Computed maximum zone-centre phonon frequency without LO shift, minimum optical phonon frequency and volume per atom across crystals of space group P-6m2

Below are 11 crystals of space group P-6m2 with their maximum zone-centre phonon frequency without LO shift, minimum optical phonon frequency and volume per atom, as calculated using SevenNet 0.13.0 with SevenNet-0+D3(BJ).

| crystal | max. phonon at Γ, no LO shift (cm⁻¹) | min. optical phonon at Γ (cm⁻¹) | volume per atom (Å³) |
|---|---|---|---|
| Al2GaInO6 | 834.44 | -223.2 | 10.987 |
| CdAgHCO3 | 1922.22 | -132.6 | 12.551 |
| GaInBi2O6 | 609.10 | 48.0 | 14.549 |
| Al2CO | 758.75 | 278.4 | 10.424 |
| GaSe | 285.10 | 18.5 | 24.796 |
| GaInSe2 | 265.28 | 18.1 | 27.308 |
| LiBiO2 | 339.02 | -58.6 | 15.469 |
| Ga2TeSe | 280.04 | 17.1 | 27.141 |
| InSe | 235.21 | 11.3 | 29.729 |
| AlGaIn2O6 | 691.49 | 83.3 | 11.421 |
| MoSeS | 436.06 | 20.2 | 18.593 |

The highest minimum optical phonon frequency in the table belongs to Al2CO (278.4 cm⁻¹), the lowest to Al2GaInO6 (-223.2 cm⁻¹). Across these crystals, minimum optical phonon frequency shows no clear dependence on volume per atom.

Per the usual convention, the table gives imaginary phonon frequencies as negative numbers. Should any appear for a structure, that structure is unstable in the form listed. Not all of these crystals are known to be makeable. Calculations of this kind do not settle the question, and some exist only on paper.